None of the values in this table are measured. The mean nearest-neighbour distance and surface energy of these 11 films that contain mercury come from Stillinger-Weber calculations carried out in LAMMPS 22 Jul 2025.

| crystal | crystal structure | film | mean nearest-neighbour distance (Å) | surface energy (J/m²) |
|---|---|---|---|---|
| Zn3CdHgS5(11-20) | R3m | 7.8 Å | 2.39 | 1.0 |
| ZnCdHg2S4(010) | Cm | 10.3 Å | 2.44 | 0.8 |
| Zn3CdHg2Se6(010) | Cm | 19.0 Å | 2.50 | 0.7 |
| Cd5HgS6(010) | Cm | 12.6 Å | 2.53 | 0.9 |
| CdHg2S3(11-20) | P3m1 | 8.3 Å | 2.53 | 0.7 |
| HgS(110) | zinc blende | 12.5 Å | 2.54 | 0.7 |
| ZnCdHg4Se6(010) | Cm | 12.8 Å | 2.56 | 0.5 |
| Cd3Hg2Se5(100) | I-4m2 | 8.7 Å | 2.62 | 0.7 |
| CdHg2Se3(11-20) | P3m1 | 8.7 Å | 2.63 | 0.6 |
| HgSe(11-20) | wurtzite | 10.9 Å | 2.63 | 0.5 |
| HgZnTe2(11-20) | R3m | 11.1 Å | 2.68 | 0.5 |

Of all the crystals listed, HgZnTe2(11-20) has the largest mean nearest-neighbour distance (2.68 Å) and Zn3CdHgS5(11-20) the smallest (2.39 Å). Compare mean nearest-neighbour distance and surface energy and you find that the larger the mean nearest-neighbour distance, the lower the surface energy, in most but not all cases. A counterexample is CdHg2Se3(11-20), which has a larger mean nearest-neighbour distance than ZnCdHg4Se6(010) (2.63 Å against 2.56 Å) and still a surface energy that is higher (0.6 J/m² against 0.5 J/m²). Take Cd5HgS6(010) and HgS(110). Their mean nearest-neighbour distances are close, 2.53 Å and 2.54 Å, while their surface energies are clearly apart, 0.9 J/m² and 0.7 J/m².